We calculated density of states near the Fermi level and maximum shift of a host atom for 10 oxygen interstitials with rev-vdW-DF2, running VASP 6.6.1. The values follow.

```
crystal    crystal structure                            defect  DOS within 0.4 eV of the Fermi level (states/eV per atom)  max. shift of a host atom (Å)
ZrTiSe2S2              P-3m1  O interstitial, cell of 25 atoms                                                       0.34                          1.040
HfTiSe4                P-3m1  O interstitial, cell of 25 atoms                                                       0.29                          1.016
Pt2SnSe6               P-3m1  O interstitial, cell of 37 atoms                                                       0.21                          0.553
HfMoTeSe3               P3m1  O interstitial, cell of 25 atoms                                                       0.26                          0.484
PtTe                    R-3m  O interstitial, cell of 29 atoms                                                       0.45                          0.356
PtSeS                   P3m1  O interstitial, cell of 37 atoms                                                       0.20                          0.350
TaPtSnS6                P3m1  O interstitial, cell of 37 atoms                                                       0.21                          0.293
NbWTe4                 P-6m2  O interstitial, cell of 25 atoms                                                       0.23                          0.209
TaWTe4                 P-6m2  O interstitial, cell of 25 atoms                                                       0.43                          0.168
VMoTe4                 P-6m2  O interstitial, cell of 25 atoms                                                       0.42                          0.123
```

The maximum shift of a host atom is largest for the O interstitial in ZrTiSe2S2 and smallest for the O interstitial in VMoTe4. In these data, density of states near the Fermi level does not follow maximum shift of a host atom in any clear way.